Below are 9 crystals of space group Aem2 that contain selenium. For each, the lattice parameter c, transverse speed of sound and lattice parameter b are given. The values come from PET-OMat-S calculations in UPET 0.3.1.

| crystal | c (Å) | transverse speed of sound (km/s) | b (Å) |
|---|---|---|---|
| Ag2HgGeTe3Se | 12.598 | 1.444 | 9.027 |
| GaCuSiSe4 | 10.417 | 2.105 | 8.067 |
| ZrZnCu2Se4 | 11.549 | 1.522 | 8.222 |
| TiZnCu2Se2S2 | 10.963 | 1.900 | 7.910 |
| BeCu2SnSe4 | 11.230 | 2.043 | 7.946 |
| CuAgHgGeSe4 | 11.681 | 1.611 | 8.525 |
| In2CuAgSe4 | 12.127 | 1.705 | 8.484 |
| CdAg2SnTe2Se2 | 12.469 | 1.397 | 9.146 |
| CdAg2SnSe4 | 12.308 | 1.478 | 8.783 |

The transverse speed of sound and the lattice parameter c tend to move in opposite directions. A higher transverse speed of sound usually comes with a smaller lattice parameter c. Compare In2CuAgSe4 and ZrZnCu2Se4. The transverse speed of sound of In2CuAgSe4 is higher: 1.705 km/s against 1.522 km/s. But its lattice parameter c is larger: 12.127 Å against 11.549 Å. Of all entries, GaCuSiSe4 has the highest transverse speed of sound: 2.105 km/s. At the other end is CdAg2SnTe2Se2, with 1.397 km/s. Split the table. The 6 crystals that contain copper average 1.814 km/s in transverse speed of sound. The others average 1.440 km/s.

Not every crystal here has been made. Calculations of this kind cannot tell which ones can be.